Exercise: densities of states near the Fermi level for crystals that contain copper

We look at 14 crystals that contain copper. The table gives their densities of states near the Fermi level. The values were calculated in GPAW with PBE+D3(BJ). The atomic positions and cells had already been relaxed with PBEsol. The mean atomic mass needs no calculation of the crystal. The formula is enough.

| crystal | mean atomic mass (u) | DOS within 0.2 eV of the Fermi level (states/eV per atom) |
|---|---|---|
| ZnCuO2 (P3m1) | 40.23 | 0.64 |
| CuO (P4_2/mmc) | 39.77 | 0.53 |
| LiCu4As2P (P4/mmm) | 55.24 | 0.52 |
| CuBi (NiAs type) | 136.26 | 0.40 |
| Cu4BiAs (P4mm) | 89.68 | 0.33 |
| Cu3SbSe4 (I-42m) | 78.54 | 0.32 |
| Cd3Cu5 (Pmm2) | 81.87 | 0.32 |
| Cu3AuSn4 (P-3m1) | 107.81 | 0.32 |
| Cu4SbAs (P4mm) | 75.14 | 0.32 |
| LiCu4Bi2P (P4/mmm) | 88.76 | 0.31 |
| Cu2AuSn (Cmcm) | 110.69 | 0.26 |
| Cu2GeSe3 (Imm2) | 72.77 | 0.15 |
| ZnCuAs (half-Heusler) | 67.95 | 0.11 |
| InCu3O2 (R-3m) | 56.24 | 0.07 |

Of all the crystals, ZnCuO2 has the highest density of states near the Fermi level. It is 0.64 states/eV per atom. At the other end stands InCu3O2, with 0.07 states/eV per atom. The density of states near the Fermi level and the mean atomic mass show no clear relation in this table.